# A table of elastic constant C44, Poisson's ratio and transverse speed of sound for crystals that contain iridium

Below are the elastic constant C44, Poisson's ratio and transverse speed of sound of 11 crystals that contain iridium. Each value comes from a PET-OMat-S calculation carried out in UPET.

```
crystal,C44 (GPa),Poisson's ratio,transverse speed of sound (km/s)
Al4Ir2Ru2Mo (P3m1),28,0.4161,1.816
Ag4Pt3Ir (P-6m2),29,0.3472,1.924
Pd3Ir (P-3m1),41,0.3578,2.083
Pt2RhIr (P3m1),51,0.3590,2.050
CaIr2 (cubic Laves),73,0.3343,2.186
Nb3Ir (Pm-3n),84,0.2852,3.094
Al6CoPtIr4 (P4/mmm),108,0.3082,2.749
TiAlIrRu (P4mm),108,0.2828,3.176
ZnIr (CsCl type),115,0.3185,2.348
AlIrMo2 (P4/mmm),158,0.3065,2.988
NbIr3 (Cu3Au type),237,0.2302,3.228
```

The highest transverse speed of sound belongs to NbIr3 (3.228 km/s) and the lowest to Al4Ir2Ru2Mo (1.816 km/s). The transverse speed of sound and the Poisson's ratio largely run against each other: a higher transverse speed of sound usually comes with a lower Poisson's ratio. Pd3Ir and Ag4Pt3Ir provide a counterexample. The transverse speed of sound of Pd3Ir is higher (2.083 km/s against 1.924 km/s), but the Poisson's ratio of Pd3Ir is higher (0.3578 against 0.3472).